The table summarizes PBEsol results from VASP for the formation energy and maximum atomic spin moment of 10 crystals that contain cadmium. Unlike the other columns, the mean atomic mass comes from the formula alone rather than from the calculations.

| crystal | structure | formation energy (eV/atom) | mean atomic mass (u) | max. spin moment of an atom (μB) |
|---|---|---|---|---|
| CdFeSe2 | Cm | -0.2024 | 81.55 | 3.06 |
| Cr2CdTe4 | spinel | -0.1887 | 103.83 | 3.00 |
| Na4ZnCdFe2As4 | I-42m | -0.1996 | 56.76 | 2.75 |
| CdCoSn2O6 | R3 | -1.3661 | 50.48 | 2.58 |
| CdCoO2 | P3m1 | -0.7615 | 50.84 | 2.58 |
| MnCdCoSi | P4mm | -0.1925 | 63.59 | 2.43 |
| HfCdFe2Re2 | Pm | 0.0037 | 129.17 | 1.67 |
| CdCoSe2 | R3m | -0.1550 | 82.32 | 1.58 |
| CdNiCl4 | I-4 | -0.7183 | 52.15 | 1.40 |
| Mg2CdCuO4 | Pm | -1.6549 | 36.07 | 0.60 |

Looking down the table, the crystals with a higher formation energy mostly show a higher mean atomic mass as well. Still, there are departures from the trend, such as Na4ZnCdFe2As4 and CdFeSe2. Here Na4ZnCdFe2As4 has the higher formation energy, at -0.1996 eV/atom against -0.2024 eV/atom, while its mean atomic mass is lower, at 56.76 u against 81.55 u. The formation energy spans from -1.6549 eV/atom for Mg2CdCuO4 up to 0.0037 eV/atom for HfCdFe2Re2.